### Calculated lattice parameter a, formation energy and density for crystals of space group P6_322

For 9 crystals of space group P6_322, the lattice parameter a, formation energy and density were computed at the HSE06 level with the unnamed plane-wave code. The values are given in the table.

| crystal | a (Å) | formation energy (eV/atom) | density (g/cm³) |
|---|---|---|---|
| Ti3N | 5.111 | −1.0761 | 4.824 |
| W3N | 5.054 | 0.0174 | 17.956 |
| Mo3N | 5.021 | −0.1409 | 9.743 |
| Al5W | 4.880 | −0.1848 | 5.815 |
| Al5Mo | 4.880 | −0.2753 | 4.216 |
| Zr3N | 5.644 | −1.0263 | 6.585 |
| Ca2ZnTe3 | 7.543 | −1.2167 | 4.874 |
| BaGa2O4 | 5.328 | −2.2929 | 5.049 |
| BaAl2O4 | 5.208 | −3.1670 | 4.062 |

A higher density was, as a rule, accompanied by a higher formation energy. Against this tendency, the density of BaGa2O4 (5.049 g/cm³) exceeded that of Al5Mo (4.216 g/cm³), while the formation energy of BaGa2O4, at −2.2929 eV/atom, was lower than that of Al5Mo, at −0.2753 eV/atom. Among these crystals, the formation energy was highest for W3N, with 0.0174 eV/atom, and lowest for BaAl2O4, with −3.1670 eV/atom.